### Computed formation energies for a set of crystals that contain palladium

We calculated the formation energies of 17 crystals that contain palladium at the PBE level with Quantum ESPRESSO. The values are listed in the table below. The mean atomic mass is fixed by the chemical formula and is therefore not a result of the calculations.

```
crystal        structure  formation energy (eV/atom)  mean atomic mass (u)
MgPdF4              Cmmm                     −2.2250                 34.45
Sr2PdO3             Immm                     −2.0406                 54.94
Ti4Ni2PdPtSi4         Pm                     −0.8887                 60.22
Ti2NiPdSi2        Pmc2_1                     −0.8397                 52.84
Pd6Si2Ge             P-6                     −0.6448                 85.26
ScTaPd2Si2           R3m                     −0.5767                 82.49
LiAuPdO2            Imm2                     −0.5729                 68.47
Pd3PtSi3Ge            Pm                     −0.5310                 83.90
Ni2Pd2SiGe           P-6                     −0.5272                 71.82
NiPdGe2           P2_1/m                     −0.3680                 77.59
V6PdSi              Pm-3                     −0.2831                 55.02
In8AuPd             C222                     −0.1651                122.20
Pd2TeS3             P2_1                     −0.1144                 72.77
MnFe2Ni7Pd2         Pmm2                     −0.0951                 65.86
PdSe            wurtzite                     −0.0894                 92.70
Cu3Pd5            I4/mmm                     −0.0798                 90.34
Pd2W3Si3Ge          Fmm2                      0.0969                102.36
```

In most cases, a crystal whose mean atomic mass is higher also has a formation energy that is higher. Pd6Si2Ge and MnFe2Ni7Pd2 provide a counterexample. The mean atomic mass of Pd6Si2Ge is higher (85.26 u against 65.86 u), but the formation energy of Pd6Si2Ge is lower (−0.6448 eV/atom against −0.0951 eV/atom). The same departure from the trend is seen for ScTaPd2Si2 and V6PdSi: the mean atomic mass is higher for ScTaPd2Si2 (82.49 u) than for V6PdSi (55.02 u), but the formation energy of ScTaPd2Si2 (−0.5767 eV/atom) is lower than that of V6PdSi (−0.2831 eV/atom). Across the table, the formation energy is highest for Pd2W3Si3Ge (0.0969 eV/atom) and lowest for MgPdF4 (−2.2250 eV/atom). Although the mean atomic mass is nearly identical for Sr2PdO3 (54.94 u) and V6PdSi (55.02 u), their formation energies differ markedly, at −2.0406 eV/atom and −0.2831 eV/atom.